The following table presents the net spin moment per atom and density of 11 crystals of two elements, as calculated with rVV10 using the unnamed plane-wave code. The mean atomic mass given in the table is not a result of the calculations. It follows directly from the chemical formula.

| crystal | structure | net moment per atom (μB) | density (g/cm³) | mean atomic mass (u) |
|---|---|---|---|---|
| FeSe | Cmme | 0.00 | 5.77 | 67.41 |
| MnIr | P4/mmm | 0.00 | 15.27 | 123.58 |
| VS2 | CdI2 type | 0.19 | 3.60 | 38.35 |
| VSe2 | CdI2 type | 0.26 | 5.56 | 69.63 |
| ReTe2 | Pa-3 | 0.26 | 9.99 | 147.14 |
| VS2 | P6_3/mmc | 0.29 | 3.55 | 38.35 |
| ReTe2 | CdI2 type | 0.35 | 9.15 | 147.14 |
| MnCl3 | P3_212 | 1.00 | 2.89 | 40.32 |
| VCl2 | CdI2 type | 1.00 | 3.11 | 40.61 |
| CoCl2 | CdI2 type | 1.00 | 3.47 | 43.28 |
| MnCl2 | CdI2 type | 1.67 | 3.06 | 41.95 |

Taken as a group, the 4 crystals that contain chlorine reach a mean net spin moment per atom of 1.17 μB. The mean for the rest of the table is 0.19 μB. As a rule, though with some deviations, the crystals whose net spin moment per atom is larger are those whose density is lower. ReTe2 (CdI2 type) and VS2 (CdI2 type) do not follow the tendency. The net spin moment per atom is 0.35 μB for ReTe2 (CdI2 type) and 0.19 μB for VS2 (CdI2 type), so larger for ReTe2 (CdI2 type), while the density of ReTe2 (CdI2 type) (9.15 g/cm³) is higher than that of VS2 (CdI2 type) (3.60 g/cm³).